Electron affinity, ionisation energy and band gap of films with (11-20) faces

We begin with a table of 13 films with (11-20) faces and their electron affinity, ionisation energy and band gap. The values come from calculations with PBE+D3(BJ), carried out in CP2K 2026.2. The crystal structures were relaxed beforehand with PBE, a different method from the one used for these values.

| crystal | crystal structure | film | electron affinity (eV) | ionisation energy (eV) | band gap (eV) |
|---|---|---|---|---|---|
| LiAlS2(11-20) | R3m | 3.8 Å | 3.11 | 6.656 | 3.5 |
| BaMgC2O6(11-20) | R-3m | 10.2 Å | 2.58 | 6.422 | 3.8 |
| ZnCdSe2(11-20) | P3m1 | 8.4 Å | 4.14 | 5.873 | 1.7 |
| ZnHgSe2(11-20) | P3m1 | 4.2 Å | 3.89 | 5.872 | 2.0 |
| ZnCdTeSe(11-20) | P3m1 | 4.3 Å | 3.13 | 5.612 | 2.5 |
| AlGaPN(11-20) | R3m | 7.1 Å | 4.42 | 5.403 | 1.0 |
| Al4GaAs5(11-20) | R3m | 8.1 Å | 4.17 | 5.336 | 1.2 |
| Ga2SbAs(11-20) | R3m | 4.2 Å | 3.83 | 5.029 | 1.2 |
| GeSn4C3(11-20) | R3m | 3.8 Å | 4.34 | 4.952 | 0.6 |
| Al3In2Sb4As(11-20) | R3m | 8.9 Å | 3.95 | 4.825 | 0.9 |
| GaInAsN(11-20) | R3m | 7.4 Å | 4.37 | 4.584 | 0.2 |
| In2BSb2P(11-20) | P3m1 | 8.4 Å | 4.18 | 4.527 | 0.3 |
| Cs2O(11-20) | R-3m | 4.3 Å | 1.29 | 2.082 | 0.8 |

The ionisation energy ranges from 2.082 eV for Cs2O(11-20) to 6.656 eV for LiAlS2(11-20). If we compare the band gap with the ionisation energy, we see a general tendency for a larger band gap to come with a higher ionisation energy. We should not read too much into this tendency. For ZnCdTeSe(11-20) the band gap is 2.5 eV and for ZnCdSe2(11-20) it is 1.7 eV, so ZnCdTeSe(11-20) has the larger band gap. Its ionisation energy, however, is lower, at 5.612 eV against 5.873 eV. Cs2O(11-20) and GaInAsN(11-20) also go against the tendency. Cs2O(11-20) has the larger band gap of the two, 0.8 eV compared with 0.2 eV, but its ionisation energy of 2.082 eV is lower than the 4.584 eV of GaInAsN(11-20).